Calculated density, mean nearest-neighbour distance and formation energy of crystals of space group Fm-3m that contain tungsten

For 13 crystals of space group Fm-3m that contain tungsten, we calculated density, mean nearest-neighbour distance and formation energy with r2SCAN in VASP. The results are in the table.

| crystal | density (g/cm³) | mean nearest-neighbour distance (Å) | formation energy (eV/atom) |
|---|---|---|---|
| K2WBr6 | 4.4 | 2.7790 | -1.2661 |
| Ca3WO6 | 4.8 | 2.1353 | -2.8542 |
| Ba2MgWS6 | 4.8 | 2.6012 | -1.4745 |
| Ba2ZnWS6 | 5.2 | 2.5960 | -1.2635 |
| WMoO6 | 5.7 | 1.8969 | -2.1400 |
| Ba2ZnWSe6 | 6.3 | 2.7324 | -1.0417 |
| Sr2ZnWO6 | 6.8 | 2.1125 | -2.7198 |
| Sr2WMoO6 | 7.1 | 2.1405 | -2.6664 |
| Ba2ZnWO6 | 7.6 | 2.1433 | -2.7338 |
| Ba2NiWO6 | 7.7 | 2.1368 | -2.6506 |
| RbKW2O6 | 7.9 | 2.1422 | -2.2863 |
| TaW3 | 18.8 | 2.7599 | -0.0831 |
| Au3W | 19.0 | 2.8036 | 0.5942 |

The mean nearest-neighbour distance and the formation energy mostly go together: a larger mean nearest-neighbour distance usually means a higher formation energy. Not all crystals follow this. Ba2ZnWO6 has a larger mean nearest-neighbour distance than WMoO6, 2.1433 Å against 1.8969 Å. Its formation energy, -2.7338 eV/atom, is still lower than the -2.1400 eV/atom of WMoO6. The highest formation energy is found for Au3W (0.5942 eV/atom), the lowest formation energy for Ca3WO6 (-2.8542 eV/atom).